**Table of outward shift of the neighbours, defect formation energy and maximum shift of a host atom for point defects in crystals that contain germanium**

Calculated values of outward shift of the neighbours, defect formation energy and maximum shift of a host atom are given below for 10 point defects in crystals that contain germanium. All were obtained with PET-MAD-S 1.6 in UPET.

| crystal | crystal structure | defect | mean outward shift of neighbours (Å) | defect formation energy (eV) | max. shift of a host atom (Å) |
|---|---|---|---|---|---|
| SiGe5N8 | R-3m | N vacancy (next to 3 Ge and 1 Si), cell of 27 atoms | 0.053 | 2.301 | 0.206 |
| Ru4Si3Ge | R3 | Ru vacancy (next to 1 Ge, 6 Ru and 6 Si), cell of 31 atoms | -0.054 | 1.675 | 0.185 |
| Si3GeSn2C4 | Cm | Ge-on-Sn antisite (next to 3 C and 1 Ge), cell of 30 atoms | -0.095 | -0.321 | 0.137 |
| LaIrGe3 | I4mm | Ir-on-Ge antisite (4-fold site), cell of 25 atoms | -0.017 | 1.054 | 0.176 |
| SiGe11 | Cm | Ge vacancy (site 11 of 11), cell of 23 atoms | -0.289 | 2.599 | 0.327 |
| Nb2Mo2Si5Ge3 | Amm2 | Si vacancy (next to 1 Ge, 3 Mo, 2 Nb and 4 Si), cell of 35 atoms | 0.002 | 2.426 | 0.111 |
| SiGe7 | P3m1 | Ge vacancy (site 1 of 7), cell of 31 atoms | -0.312 | 2.792 | 0.346 |
| Si2Ge | P-3m1 | Si-on-Ge antisite, +1% biaxial strain in the (0001) plane, cell of 24 atoms | -0.036 | 0.023 | 0.042 |
| Si3Ge4 | R3m | Ge vacancy (site 6 of 8), cell of 41 atoms | -0.598 | 2.711 | 2.152 |
| Si3Ge | Cmcm | Si-on-Ge antisite, cell of 32 atoms | -0.037 | 0.010 | 0.038 |

Of the crystals listed, the Ge vacancy in Si3Ge4 has the largest maximum shift of a host atom, at 2.152 Å, and the Si-on-Ge antisite in Si3Ge the smallest, at 0.038 Å. A larger maximum shift of a host atom mostly goes with a higher defect formation energy.

One departure from this is found for the Ru vacancy in Ru4Si3Ge compared with the Si vacancy in Nb2Mo2Si5Ge3. The maximum shift of a host atom is larger for the Ru vacancy in Ru4Si3Ge (0.185 Å against 0.111 Å), but the defect formation energy is lower (1.675 eV against 2.426 eV). Another exception is given by the Ge-on-Sn antisite in Si3GeSn2C4 and the Si-on-Ge antisite in Si2Ge. Although the Ge-on-Sn antisite in Si3GeSn2C4 has a larger maximum shift of a host atom than the Si-on-Ge antisite in Si2Ge, 0.137 Å versus 0.042 Å, a defect formation energy of -0.321 eV is computed for it, which is lower than the 0.023 eV of the Si-on-Ge antisite in Si2Ge.